## Mean nearest-neighbour distance and density of crystals that contain sulfur

The rows hold 10 crystals that contain sulfur. Their mean nearest-neighbour distance and density are calculated values, obtained with MACE-MPA-0 in MACE 0.3.16. The mean atomic mass was not computed. It is read off the chemical formula.

```json
[
  {"crystal": "Pb2SeS (Imma)", "mean atomic mass (u)": 131.36, "mean nearest-neighbour distance (Å)": 3.04, "density (g/cm³)": 7.6},
  {"crystal": "Cd7Se5S2 (R3m)", "mean atomic mass (u)": 88.99, "mean nearest-neighbour distance (Å)": 2.65, "density (g/cm³)": 5.1},
  {"crystal": "NdS (rock salt)", "mean atomic mass (u)": 88.15, "mean nearest-neighbour distance (Å)": 2.88, "density (g/cm³)": 6.1},
  {"crystal": "ZnPbS2 (P3m1)", "mean atomic mass (u)": 84.17, "mean nearest-neighbour distance (Å)": 2.48, "density (g/cm³)": 5.2},
  {"crystal": "MgHgS2 (Cm)", "mean atomic mass (u)": 72.25, "mean nearest-neighbour distance (Å)": 2.50, "density (g/cm³)": 4.8},
  {"crystal": "Cu4Hg2GeSnS8 (Amm2)", "mean atomic mass (u)": 68.95, "mean nearest-neighbour distance (Å)": 2.36, "density (g/cm³)": 5.4},
  {"crystal": "MnIn2AgS4 (I-42m)", "mean atomic mass (u)": 65.09, "mean nearest-neighbour distance (Å)": 2.47, "density (g/cm³)": 4.3},
  {"crystal": "ZrHf2SiS8 (Cm)", "mean atomic mass (u)": 61.06, "mean nearest-neighbour distance (Å)": 2.37, "density (g/cm³)": 4.3},
  {"crystal": "CuInS2 (I-42d)", "mean atomic mass (u)": 60.62, "mean nearest-neighbour distance (Å)": 2.38, "density (g/cm³)": 4.6},
  {"crystal": "Li4SO (P4/mmm)", "mean atomic mass (u)": 12.64, "mean nearest-neighbour distance (Å)": 2.22, "density (g/cm³)": 1.8}
]
```

No crystal in the table exceeds Pb2SeS in density, at 7.6 g/cm³. None falls below Li4SO, at 1.8 g/cm³. Sort the rows by density, and the mean atomic mass mostly rises along with it. Exceptions exist. Take Cu4Hg2GeSnS8: its density, 5.4 g/cm³, is higher than that of Cd7Se5S2, 5.1 g/cm³. Yet its mean atomic mass, 68.95 u, is lower than that of Cd7Se5S2, 88.99 u. Heavier atoms, yet lower density: this holds for Cd7Se5S2 compared with Cu4Hg2GeSnS8 because its atoms take more room, 29.086 Å³ against 21.226 Å³. Density is mass per atom over volume per atom.